This data set lists the mean nearest-neighbour distance, Fermi velocity, density and density of states near the Fermi level of 17 elemental crystals, all calculated with rVV10 in VASP.

| crystal | mean nearest-neighbour distance (Å) | mean Fermi velocity (×10⁵ m/s) | density (g/cm³) | DOS within 0.2 eV of the Fermi level (states/eV per atom) |
|---|---|---|---|---|
| Fe (fcc) | 2.48 | 3.760 | 8.6 | 1.46 |
| Rh (fcc) | 2.73 | 5.633 | 11.8 | 1.44 |
| Tc (fcc) | 2.76 | 6.501 | 10.9 | 1.16 |
| Ti (P6/mmm) | 2.71 | 2.118 | 4.6 | 1.04 |
| Ir (fcc) | 2.77 | 7.300 | 21.2 | 1.01 |
| Fe (bcc) | 2.46 | 3.949 | 8.1 | 1.00 |
| Re (fcc) | 2.79 | 7.029 | 20.0 | 0.88 |
| K (bcc) | 4.45 | 8.362 | 1.0 | 0.72 |
| Mo (bcc) | 2.76 | 7.647 | 9.8 | 0.63 |
| Te (Pm-3m) | 3.24 | 15.262 | 6.2 | 0.60 |
| W (bcc) | 2.78 | 7.791 | 18.5 | 0.45 |
| Na (bcc) | 3.56 | 10.910 | 1.1 | 0.44 |
| Al (hcp) | 2.83 | 14.745 | 2.7 | 0.42 |
| Cu (fcc) | 2.58 | 10.892 | 8.7 | 0.31 |
| Au (fcc) | 2.98 | 13.058 | 17.5 | 0.30 |
| Ag (hcp) | 2.95 | 13.190 | 9.8 | 0.29 |
| Ag (C2/m) | 2.93 | 13.858 | 9.9 | 0.28 |

Crystals with a higher density of states near the Fermi level mostly have a lower Fermi velocity, though not in every case. Not every pair follows the trend. Te, whose density of states near the Fermi level is higher than that of Cu (0.60 states/eV per atom versus 0.31 states/eV per atom), has a Fermi velocity of 15.262 ×10⁵ m/s, which is higher than the 10.892 ×10⁵ m/s found for Cu.